Band gaps of crystals of space group Fd-3m that contain nitrogen

The table lists the band gaps of 8 crystals of space group Fd-3m that contain nitrogen, calculated with r2SCAN in VASP 6.6.1. All structures had been relaxed beforehand with PBEsol. Mean atomic masses need no calculation of the kind above. They are read off the chemical formula.

```
crystal  mean atomic mass (u)  band gap (eV)
Hf3N4                      84          1.291
Sn3N4                      59          0.933
Nb2CN                      53          0.000
Zr3N4                      47          0.938
NbCrN2                     43          0.000
Ge3N4                      39          2.649
Fe3N4                      32          0.000
Si3N4                      20          4.000
```

The band gap decreases at every step of the series Si3N4 4.000 eV, Ge3N4 2.649 eV, Sn3N4 0.933 eV, where only one element changes down a group. Sorting the rows by band gap leaves the mean atomic mass without any recognisable pattern.